Calculations with r2SCAN in GPAW 26.7.0 give the effective electron mass and minimum direct gap of the 8 crystals of space group I-42m shown in the table.

| crystal | electron mass (mₑ) | minimum direct gap (eV) |
|---|---|---|
| Ag3AsS4 | 0.15 | 0.8 |
| LaYAl2O6 | 0.63 | 4.2 |
| Na2SrSiS4 | 0.51 | 3.6 |
| Ca2GaCuSe4 | 0.21 | 1.3 |
| K3TaO8 | 1.53 | 4.0 |
| Al2SnPbO6 | 0.69 | 1.8 |
| CdAu2SiS4 | 0.11 | 0.5 |
| ZrHf2TiO8 | 2.74 | 4.0 |

The effective electron mass ranges from 0.11 mₑ for CdAu2SiS4 to 2.74 mₑ for ZrHf2TiO8. The minimum direct gap and the effective electron mass tend to rise together: where the minimum direct gap is larger, the effective electron mass is usually larger too.

The trend does not hold for every pair. LaYAl2O6 has the larger minimum direct gap (4.2 eV against 4.0 eV), yet its effective electron mass is smaller than that of K3TaO8 (0.63 mₑ against 1.53 mₑ). Split the table into the 4 crystals that contain oxygen and the rest. The mean effective electron mass is 1.40 mₑ for the first group and 0.24 mₑ for the second.